### Computed substitution energy and change in volume per atom across gallium-doped crystals

This table collects 8 gallium-doped crystals. Their substitution energy and change in volume per atom were calculated with the unnamed code at the PBEsol level.

```
crystal,crystal structure,defect,substitution energy (eV),change in volume (%)
TaC,rock salt,"Ga-doped, cell of 54 atoms",3.75,-0.14
Ba5Sn3,I4/mcm,"Ga-doped, cell of 32 atoms",1.40,-0.34
CaSb2,Cmcm,"Ga-doped, cell of 24 atoms",0.43,-0.23
Si,Ia-3,"Ga-doped, cell of 64 atoms",0.25,0.17
LaRhSi3,I4mm,"Ga-doped, cell of 25 atoms",0.21,0.68
MgHg4Te5,I-4m2,"Ga-doped, cell of 30 atoms",0.20,-0.28
InAs,wurtzite,"Ga-doped, cell of 36 atoms",-0.12,-1.15
Co,hcp,"Ga-doped, cell of 36 atoms",-0.53,0.56
```

Of all entries, Ga-doped InAs has the smallest change in volume per atom and Ga-doped LaRhSi3 the largest, at -1.15 % and 0.68 % respectively. For these crystals, substitution energy and change in volume per atom vary largely independently of each other.

Defect energies are given for neutral defects, with atoms exchanged with the pure elements.